Each row below is one of 6 point defects in crystals that contain iron, with its defect formation energy, maximum atomic spin moment and density of states near the Fermi level as calculated by the unnamed code using rVV10.

```
crystal	crystal structure	defect	defect formation energy (eV)	max. spin moment of an atom (μB)	DOS within 0.4 eV of the Fermi level (states/eV per atom)
MnFePd6	Fm-3m	Pd-on-Mn antisite, cell of 32 atoms	0.841	3.89	1.0
Mg2FeBr5Cl	P3m1	Mg vacancy (next to 6 Br), cell of 35 atoms	5.651	3.53	0.5
FeI2	CdI2 type	Fe vacancy, cell of 26 atoms	-0.356	3.48	1.0
Cr2FeAuTe6	R3	Cr vacancy (7-fold site), cell of 29 atoms	0.363	2.95	0.7
FeTe	P4/nmm	Fe-on-Te antisite, cell of 32 atoms	2.297	2.94	0.7
NbFeS4	P-6m2	H interstitial, cell of 25 atoms	1.466	1.73	0.7
```

The defect formation energy spans from −0.356 eV for the Fe vacancy in FeI2 up to 5.651 eV for the Mg vacancy in Mg2FeBr5Cl. The defect formation energy mostly runs against the density of states near the Fermi level: when the density of states near the Fermi level is higher, the defect formation energy is usually lower. One exception is the Pd-on-Mn antisite in MnFePd6. Its density of states near the Fermi level is higher than that of the Cr vacancy in Cr2FeAuTe6 (1.0 states/eV per atom against 0.7 states/eV per atom), yet its defect formation energy is higher (0.841 eV against 0.363 eV). All defects here carry no charge. Their energies refer to atoms exchanged with the pure elements.